## Volume per atom, band gap and density in a set of crystals that contain barium

The table below gives the volume per atom, band gap and density of 13 crystals that contain barium, calculated with PBEsol in GPAW 26.7.0.

| crystal | structure | volume per atom (Å³) | band gap (eV) | density (g/cm³) |
|---|---|---|---|---|
| Ba2Hf2P3Cl3 | P-6m2 | 23.801 | 0.0 | 5.80 |
| BaSeO3 | P2_1/m | 17.193 | 3.7 | 5.11 |
| Ba2IBrF2 | P4mm | 26.701 | 4.2 | 5.38 |
| BaGe2 | CdI2 type | 27.148 | 0.0 | 5.76 |
| BaZr3 | Fm-3m | 25.120 | 0.0 | 6.79 |
| BaSrSeO | P4/mmm | 26.613 | 1.6 | 4.99 |
| BaCaSi4 | C222_1 | 23.006 | 0.0 | 3.49 |
| BaSrPd4As4 | Cmmm | 20.107 | 0.0 | 7.85 |
| BaSrP2O6 | Cm | 15.129 | 1.1 | 4.20 |
| BaHgO2 | P3_121 | 19.504 | 2.5 | 7.87 |
| Ba3CdF8 | Pm | 16.471 | 4.7 | 5.68 |
| BaSrMo2O8 | I-4 | 15.408 | 3.9 | 4.89 |
| BaCaAg2Si2 | Pmm2 | 24.587 | 0.0 | 5.06 |

The density and the volume per atom do not appear to be related in any consistent way here. To obtain density in g/cm³, the mean atomic mass in u is divided by the volume per atom in Å³ and the quotient multiplied by 1.6605. A near match in density, 5.76 g/cm³ for BaGe2 and 5.68 g/cm³ for Ba3CdF8, does not carry over to the volume per atom, which is 27.148 Å³ and 16.471 Å³ respectively.